# Calculation record: volume per atom and density of crystals of space group Fm-3m that contain fluorine

For 9 crystals of space group Fm-3m that contain fluorine, the volume per atom and density were calculated with MACE-MPA-0, using MACE, and are listed below. The mean atomic mass follows from the chemical formula and is not a result of the calculations.

```
crystal    volume per atom (Å³)  mean atomic mass (u)  density (g/cm³)
KTl2MoF6                 19.992                 65.78              5.5
NaLi2CrF6                14.117                 20.29              2.4
Cs2HgMoF6                25.797                 67.63              4.4
KIn2MoF6                 19.916                 47.87              4.0
K2TeBrF6                 23.133                 39.97              2.9
ZrCoF6                   17.085                 33.02              3.2
Cs2NaMoF6                18.727                 49.87              4.4
Rb2KScF6                 19.472                 36.90              3.1
TiCoF6                   15.235                 27.60              3.0
```

Ordering the crystals by mean atomic mass shows that the volume per atom is generally larger where the mean atomic mass is higher. Compared with K2TeBrF6, Cs2NaMoF6 has a higher mean atomic mass (49.87 u against 39.97 u) but a volume per atom that is smaller (18.727 Å³ against 23.133 Å³). This pair runs against the tendency. Cs2HgMoF6 shows the largest volume per atom in the table, 25.797 Å³. The smallest volume per atom, 14.117 Å³, belongs to NaLi2CrF6.

Some of these crystals exist only on paper. Calculations like these do not show which of them can be made.